## Calculated values of band gaps, crystals of space group P4/mmm that contain oxygen

Values of band gaps were calculated for 13 crystals of space group P4/mmm that contain oxygen using SCAN in GPAW 26.7.0 and are tabulated here. Geometries come from a prior relaxation with r2SCAN. The mean atomic mass is computed from the formula and is not an output of the calculations.

```
crystal     mean atomic mass (u)  band gap (eV)
TaBrO2                     73.21           1.63
Ba2SrHf3O9                 69.45           4.16
TaClO2                     62.10           1.57
RbHf2GaO6                  60.82           2.10
Ba2TaFeO6                  60.74           0.00
ScAlBi2O6                  58.59           1.05
TaHO2                      53.49           1.72
BaHfAl2O6                  46.58           2.42
Ba2SrTi3O9                 43.32           2.21
BaAl2SnO6                  40.60           0.00
BaZrAl2O6                  37.85           2.10
LaYAl2O6                   37.78           3.68
BaTiAl2O6                  33.52           0.59
```

Sorting by mean atomic mass does not produce any recognizable order in the band gap.